# The transverse speed of sound and Young's modulus of crystals of space group R3m

UPET was used with PET-OMAD-S to calculate the transverse speed of sound and Young's modulus of 15 crystals of space group R3m. The table gives the results. Unlike the other columns, the mean atomic mass is fixed by the formula. It was not calculated.

| crystal | transverse speed of sound (km/s) | mean atomic mass (u) | Young's modulus (GPa) |
|---|---|---|---|
| Si7SnC8 | 6.27 | 26 | 364.77 |
| AlN | 5.97 | 20 | 289.52 |
| B5SbAsP3 | 4.91 | 34 | 251.79 |
| Ti2NbN2 | 3.77 | 43 | 238.67 |
| InBPN | 3.54 | 43 | 166.16 |
| HgSiN2 | 2.57 | 64 | 153.51 |
| Ga2In2AsN3 | 2.50 | 61 | 105.89 |
| Al5SbAsP3 | 3.33 | 42 | 89.83 |
| MgAlIn3CdS8 | 2.44 | 55 | 66.99 |
| AlInSbN | 2.09 | 69 | 63.74 |
| Ge4SnTe2Se3 | 1.93 | 90 | 57.65 |
| Ga2In3Sb4As | 1.99 | 105 | 57.36 |
| InCdSbS | 1.88 | 95 | 49.55 |
| ZnCd3Te3Se | 1.65 | 108 | 42.13 |
| Cd2SeS | 1.70 | 84 | 41.86 |

The transverse speed of sound tends to follow the Young's modulus. It is mostly higher where the Young's modulus is higher. HgSiN2 and Al5SbAsP3 break the tendency. With 153.51 GPa, the Young's modulus of HgSiN2 is higher than the 89.83 GPa of Al5SbAsP3. Its transverse speed of sound, 2.57 km/s, is lower than the 3.33 km/s of Al5SbAsP3. In transverse speed of sound, Si7SnC8 leads the table with 6.27 km/s. ZnCd3Te3Se comes last with 1.65 km/s. Averaged over the 3 crystals that contain selenium, the transverse speed of sound is 1.76 km/s. Averaged over the others, it is 3.44 km/s. Calculations of this kind do not show whether all these crystals can be made. Some exist only on paper.